This entry covers 17 single layers. Their work function and net spin moment per atom come from PBEsol calculations run in VASP.

| crystal | work function (eV) | net moment per atom (μB) |
|---|---|---|
| ReW2MoSe8 | 3.7 | 0.066 |
| FeRuTeC | 4.2 | 0.336 |
| FeRuSeC | 4.7 | 0.305 |
| MnPSe3 | 4.8 | 0.905 |
| CoPS3 | 4.8 | 0.040 |
| VPd5Br2 | 4.8 | 0.116 |
| CrPbTe3 | 4.8 | 0.564 |
| MnFeF4 | 4.9 | 1.500 |
| Cr3Te4 | 4.9 | 1.433 |
| NbCrSe4 | 5.1 | 0.390 |
| CdFeBr4 | 5.2 | 0.667 |
| MnFeBr4 | 5.3 | 1.500 |
| VBr3 | 5.4 | 0.500 |
| RuBr3 | 5.5 | 0.250 |
| CrNiBr6 | 6.0 | 0.250 |
| CoRuCl6 | 6.0 | 0.125 |
| Mn2FeO6 | 7.2 | 0.889 |

Although the net spin moment per atom is almost the same for MnPSe3 and Mn2FeO6, at 0.905 μB and 0.889 μB, the work function differs clearly: 4.8 eV against 7.2 eV. In this table, the net spin moment per atom and the work function show no clear relation. Averaged over the 4 crystals that contain manganese, the net spin moment per atom is 1.199 μB. For the rest it is 0.388 μB.